For 9 crystals of space group P-3m1 that contain oxygen, the band gaps given here were obtained from SCAN calculations carried out with VASP 6.6.1. The geometries were taken from an earlier relaxation with PBEsol. The column of mean atomic masses is taken from the formulas and does not come from the calculations.

```
crystal     band gap (eV)  mean atomic mass (u)
La2O3               4.230                    65
Ba3Hf2TiO9          3.078                    64
Hf2NbO6             0.000                    61
Al2Mo4CO            0.000                    58
Li2TaO2             0.000                    45
YGa2InO6            2.428                    44
Mg3SeO2             0.000                    31
Mg3SO2              1.096                    23
Li2AlGaO4           3.694                    22
```

No evident connection between the mean atomic mass and the band gap emerges from these data.

It should be kept in mind that calculations like these leave open whether all of the crystals can be made, as some exist only on paper.